Computed density and volume per atom for crystals of three elements

Listed below are the density and volume per atom of 11 crystals of three elements, as calculated with PET-OMat-S in UPET 0.3.1. The column for mean atomic mass comes straight from the formula of each crystal, not from the calculations.

```
crystal	structure	mean atomic mass (u)	density (g/cm³)	volume per atom (Å³)
Si14GePb	P-4m2	42.1	3.235	21.589
AlHO2	Pmn2_1	15.0	3.416	7.290
TiClF3	cubic perovskite	28.1	3.630	12.836
Li2IBr	P4/mmm	55.2	3.773	24.279
Ti2CN	P-3m1	30.4	5.088	9.934
Ti2SiGe	Pmc2_1	49.1	5.242	15.559
Mg2OsH6	Fm-3m	27.2	5.460	8.275
In3As2N	Imm2	84.7	5.793	24.282
SmNi2Si3	P6/mmm	58.7	6.714	14.510
ZrNb3N4	Pmm2	53.2	7.900	11.192
TaNb2C3	I4/mmm	67.1	9.809	11.364
```

At the top end of the volume per atom range stands In3As2N with 24.282 Å³. The bottom end is AlHO2 with 7.290 Å³. As a tendency, volume per atom and mean atomic mass rise together. Entries with a larger volume per atom generally show a higher mean atomic mass. Not every pair follows this. Si14GePb has a larger volume per atom than TaNb2C3, 21.589 Å³ against 11.364 Å³, yet its mean atomic mass is lower: 42.1 u against 67.1 u. A close match in volume per atom does not mean a close match in mean atomic mass. Li2IBr has 24.279 Å³ and In3As2N 24.282 Å³, yet the mean atomic mass is 55.2 u for the one and 84.7 u for the other.